Below are the Poisson's ratio, bulk modulus, density and shear modulus for 6 crystals that contain nickel. I obtained every value from PBEsol calculations run in VASP.

```
crystal              Poisson's ratio  bulk modulus (GPa)  density (g/cm³)  shear modulus (GPa)
NiCu (CsCl type)              0.3950              193.16              9.4                43.60
Zr2NiAg (P4/mmm)              0.3804              123.96              8.3                32.21
Mn2ZnNi (P4/mmm)              0.3274              136.58              7.9                53.29
Ni3Pd (Cmmm)                  0.3093              216.00             10.1                94.37
ZrHfNi2Sn2 (P-4m2)            0.2518              137.61              9.4                81.85
ZrHf3Ni4Sn4 (P-43m)           0.2513              139.41             10.1                83.12
```

Broadly, a crystal with a higher bulk modulus also has a higher density in these results. The trend does not hold for NiCu and ZrHf3Ni4Sn4. Although the bulk modulus of NiCu is higher (193.16 GPa compared with 139.41 GPa), its density of 9.4 g/cm³ is lower than the 10.1 g/cm³ of ZrHf3Ni4Sn4.